# Table of formation energy, volume per atom and density for crystals that contain silicon

The table below gives formation energy, volume per atom and density for 13 crystals that contain silicon, all calculated with AM05 using VASP.

```
crystal	formation energy (eV/atom)	volume per atom (Å³)	density (g/cm³)
Pd2SiGe (P4/mmm)	-0.40	14.593	8.920
NbWMo2Si8 (I-4m2)	-0.61	13.477	7.119
HfSi2 (Fddd)	-0.66	15.625	8.313
Pt4Si3Ge (Cmc2_1)	-0.69	15.126	12.861
PtSi (Pnma)	-0.75	14.772	12.543
Ni2Pt4Si3 (Amm2)	-0.71	13.088	13.844
NbPtSi2 (Pmmm)	-0.59	14.314	9.981
WMoSi2Ge2 (Cm)	-0.34	14.009	9.507
SiGe (wurtzite)	0.03	21.224	3.940
CoNiSiGe (Pmm2)	-0.39	11.718	7.735
Ta3Si5Ge (Cm)	-0.50	14.542	9.591
SiSn (Cm)	0.13	26.817	4.545
VNiSi (half-Heusler)	-0.36	13.232	5.761
```

As a rule, the higher the formation energy, the lower the density, although the trend is not strict. One exception is WMoSi2Ge2: its formation energy is higher than that of NbWMo2Si8 (-0.34 eV/atom against -0.61 eV/atom), yet its density is higher (9.507 g/cm³ against 7.119 g/cm³).